Computed volume per atom, density and formation energy for crystals that contain lead

I computed the volume per atom, density and formation energy for 9 crystals that contain lead with WC, using SIESTA, and collect the results in the following table. Unlike the other columns, the mean atomic mass comes from the formula and not from any calculation.

| crystal | volume per atom (Å³) | mean atomic mass (u) | density (g/cm³) | formation energy (eV/atom) |
|---|---|---|---|---|
| Ge3SnPb2 (I-4m2) | 31.3 | 125.2 | 6.65 | 0.2028 |
| SnPb5S6 (C2/m) | 25.7 | 112.3 | 7.24 | -0.6127 |
| Pt4Pb7Sb (R3) | 25.7 | 196.0 | 12.69 | -0.0871 |
| Li2HgPb (P6_3/mmc) | 22.6 | 105.4 | 7.75 | -0.2572 |
| HfPbO3 (cubic perovskite) | 13.9 | 86.7 | 10.33 | -2.6869 |
| Si3Pb3N8 (Pm) | 13.8 | 58.4 | 7.01 | -0.0505 |
| TiSnPb2O6 (R3m) | 13.1 | 67.7 | 8.58 | -1.9497 |
| SnPb2O6 (C2/m) | 12.8 | 69.9 | 9.10 | -1.1242 |
| TaRuGePbO6 (F-43m) | 12.4 | 65.8 | 8.82 | -1.6299 |

Among these crystals, the volume per atom of Ge3SnPb2 is largest, at 31.3 Å³, while that of TaRuGePbO6 is smallest, at 12.4 Å³. In most cases, the crystal with the larger volume per atom also has the higher mean atomic mass.

The tendency does not hold for Si3Pb3N8 and SnPb2O6: although the volume per atom of Si3Pb3N8 (13.8 Å³) is larger than that of SnPb2O6 (12.8 Å³), the mean atomic mass of Si3Pb3N8 (58.4 u) is lower than that of SnPb2O6 (69.9 u). The mean volume per atom is 13.1 Å³ among the 4 crystals that contain oxygen and 23.8 Å³ among the others.